### Table of degree of spin polarisation near the Fermi level, mean nearest-neighbour distance and net spin moment per atom, crystals that contain manganese

For 7 crystals that contain manganese, the degree of spin polarisation near the Fermi level, mean nearest-neighbour distance and net spin moment per atom were calculated in SIESTA 5.4.2 with vdW-DF-C09. The results are tabulated here.

```
crystal      structure  degree of spin polarisation (%)  mean nearest-neighbour distance (Å)  net moment per atom (μB)
MnHg2Sn2          Fmmm                             46.4                               2.6102                     0.183
Cs2MnTlF6        Fm-3m                            100.0                               2.2565                     0.400
MnHg2Pb2          Fmmm                             15.1                               2.7259                     0.538
VMnB2O6            R-3                            100.0                               1.5179                     0.600
Mn3CuAu2Sn2       Amm2                             20.3                               2.7339                     1.184
Mn3Fe3Sn2        P-6m2                             28.8                               2.5001                     1.387
MnTe         NiAs type                             25.4                               2.8047                     1.962
```

A higher degree of spin polarisation near the Fermi level mostly goes with a smaller mean nearest-neighbour distance in this table. Compare MnTe and MnHg2Pb2: degree of spin polarisation near the Fermi level 25.4 % against 15.1 %, mean nearest-neighbour distance 2.8047 Å against 2.7259 Å. Despite the higher degree of spin polarisation near the Fermi level, MnTe has the larger mean nearest-neighbour distance. Caveat: makeability is not tested here, and some of these crystals exist only on paper.